## Computed effective hole mass and minimum direct gap of crystals that contain sulfur

Using PySCF and PBE, we determined the effective hole mass and minimum direct gap of 7 crystals that contain sulfur. The table summarizes these results. The calculations were carried out on structures relaxed with PBEsol. The mean atomic mass in the table was obtained directly from the formula and not from the calculations.

| crystal | structure | hole mass (mₑ) | minimum direct gap (eV) | mean atomic mass (u) |
|---|---|---|---|---|
| Pb3TeSeS | I4mm | 0.138 | 0.39 | 143 |
| Cs2HgS2 | Pbam | 3.109 | 2.34 | 106 |
| CdS | zinc blende | 0.295 | 1.14 | 72 |
| Al2SeS | Pmn2_1 | 0.871 | 1.90 | 41 |
| Cd5Se4S | R3m | 0.183 | 0.62 | 91 |
| SrHf2PbS6 | Amm2 | 0.413 | 1.06 | 84 |
| Ge6Te2Se3S | Cm | 0.094 | 0.33 | 80 |

Of the crystals listed, Cs2HgS2 had the largest effective hole mass (3.109 mₑ) and Ge6Te2Se3S the smallest (0.094 mₑ). Across the table, the effective hole mass and the minimum direct gap mostly increased together.

One deviation concerned SrHf2PbS6 and CdS. Although SrHf2PbS6 had the larger effective hole mass, with 0.413 mₑ against 0.295 mₑ, its minimum direct gap (1.06 eV) was smaller than that of CdS (1.14 eV). For the 4 crystals that contain selenium, the mean effective hole mass came to 0.322 mₑ. For the remaining crystals it came to 1.272 mₑ.